### Films with (10-10) faces, calculated mean nearest-neighbour distance and surface energy

The table lists the mean nearest-neighbour distance and surface energy of 15 films with (10-10) faces. All values were calculated with PET-OMat-S in UPET 0.3.1.

| crystal | crystal structure | film | mean nearest-neighbour distance (Å) | surface energy (J/m²) |
|---|---|---|---|---|
| Na2LiSn(10-10) | P6_3/mmc | 4.3 Å | 2.8752 | 0.449 |
| CaLiAs(10-10) | P-62m | 18.6 Å | 2.7991 | 0.865 |
| Mn3CdTe4(10-10) | P-3m1 | 7.3 Å | 2.7873 | 0.252 |
| FeAuTe2(10-10) | P-3m1 | 7.2 Å | 2.7000 | 0.250 |
| Li3Bi(10-10) | P6_3/mmc | 8.3 Å | 2.6721 | 0.822 |
| CoCu2Au3Sn6(10-10) | P-3m1 | 3.6 Å | 2.6540 | 0.609 |
| TiSe(10-10) | NiAs type | 5.8 Å | 2.5714 | 0.440 |
| Hf2S(10-10) | P6_3/mmc | 8.8 Å | 2.5667 | 1.855 |
| Ni2Cu7(10-10) | P-31m | 7.5 Å | 2.4505 | 1.932 |
| Ni(10-10) | hcp | 10.6 Å | 2.4361 | 2.058 |
| TiNbAlC(10-10) | P-3m1 | 8.0 Å | 2.2683 | 2.521 |
| Re2N(10-10) | P6_3/mmc | 9.8 Å | 2.1521 | 2.667 |
| TaN(10-10) | P-62m | 7.5 Å | 2.0838 | 2.127 |
| TaNb2C3(10-10) | P-3m1 | 5.4 Å | 2.0732 | 2.915 |
| ScVC2(10-10) | R-3m | 3.5 Å | 1.9208 | 2.034 |

A higher surface energy usually goes with a smaller mean nearest-neighbour distance in this table. Compare CaLiAs(10-10) and TiSe(10-10). CaLiAs(10-10) has the higher surface energy, 0.865 J/m² against 0.440 J/m². Its mean nearest-neighbour distance, 2.7991 Å, is still larger than the 2.5714 Å of TiSe(10-10). Among the 3 crystals that contain carbon, the mean surface energy is 2.490 J/m². Among the others it is 1.194 J/m².